**Computed work function and density of states near the Fermi level in a set of films with (010) faces**

This table holds calculated work function and density of states near the Fermi level for 20 films with (010) faces. The method was PBEsol, and the program SIESTA. Structural relaxation had been carried out earlier with PBE, not with the method of these calculations.

```
crystal           crystal structure    film  work function (eV)  DOS within 0.2 eV of the Fermi level (states/eV per atom)
TiTa(010)                      Cmmm  18.6 Å                4.12                                                       1.77
CoNiCu(010)                    Imm2   5.4 Å                4.55                                                       1.36
TiNbMo2(010)                   Imm2   6.7 Å                4.24                                                       1.36
W3Mo2(010)                     Fmmm   6.7 Å                4.58                                                       0.98
Fe4Ni(010)                     Fmmm   6.0 Å                4.61                                                       0.97
TiNbSi4(010)                   Amm2   3.6 Å                4.51                                                       0.97
TaNbAsP(010)                   Imm2   5.1 Å                4.23                                                       0.93
NbPt2(010)                     Immm   9.9 Å                4.44                                                       0.87
FeCoB2(010)                  Pmc2_1   7.9 Å                4.52                                                       0.78
NbW2Mo3(010)                   Amm2   9.0 Å                4.36                                                       0.76
NiPtSi2(010)                 Pmc2_1   5.9 Å                4.67                                                       0.64
ZrTiSi2(010)                 Pmc2_1  15.5 Å                3.51                                                       0.64
Zr2TiNbN4(010)                 C2/m   4.7 Å                2.94                                                       0.56
TaNb2CN2(010)                  Imm2   6.6 Å                3.01                                                       0.55
TiGe2(010)                     Fddd  10.8 Å                4.47                                                       0.54
Al6CoNi3Ru2(010)               Cmmm   6.2 Å                4.78                                                       0.53
Ta2AsP(010)                    Imm2   6.8 Å                4.63                                                       0.52
Na2CoRuO4(010)                 C2/m   7.6 Å                3.18                                                       0.50
Ta3CN2(010)                    Ama2   9.1 Å                4.44                                                       0.49
HfTiSi2(010)                 P2_1/m   9.3 Å                3.57                                                       0.48
```

The density of states near the Fermi level ranges from 0.48 states/eV per atom for HfTiSi2(010) to 1.77 states/eV per atom for TiTa(010). A plot of the density of states near the Fermi level against the work function for these crystals would show no clear trend. The 3 crystals that contain nitrogen have a mean density of states near the Fermi level of 0.53 states/eV per atom. The others have a mean of 0.86 states/eV per atom. The work function of CoNiCu(010) is 4.55 eV and that of FeCoB2(010) is 4.52 eV, almost equal. Their density of states near the Fermi level, however, differs clearly: 1.36 states/eV per atom against 0.78 states/eV per atom.